A table of lattice parameter a and lattice parameter b for crystals of space group Pmm2 that contain nitrogen

In the following table, 6 crystals of space group Pmm2 that contain nitrogen are compared by their lattice parameter a and lattice parameter b, each value calculated with rVV10 in VASP.

| crystal | a (Å) | b (Å) |
|---|---|---|
| Zr2TaNbN4 | 3.0987 | 5.60 |
| GaB3Sb2N2 | 3.4480 | 6.28 |
| GaB3As2N2 | 3.1843 | 6.66 |
| GaB3P2N2 | 3.0754 | 6.76 |
| Ga2B2PN3 | 3.0765 | 6.80 |
| Al2B2AsN3 | 3.0423 | 7.05 |

On the whole, a larger lattice parameter b goes with a smaller lattice parameter a in this table. For GaB3Sb2N2 and Zr2TaNbN4 the tendency does not hold. With 6.28 Å, the lattice parameter b of GaB3Sb2N2 is larger than the 5.60 Å of Zr2TaNbN4, yet its lattice parameter a, 3.4480 Å, is larger than 3.0987 Å.

At one end of the range lies GaB3Sb2N2, with a lattice parameter a of 3.4480 Å. At the other lies Al2B2AsN3, with 3.0423 Å. Along the series GaB3P2N2 3.0754 Å, GaB3As2N2 3.1843 Å, GaB3Sb2N2 3.4480 Å, in which one element moves down its group, the lattice parameter a rises at each step.

These calculations leave open whether each crystal can be made. Several may exist only on paper.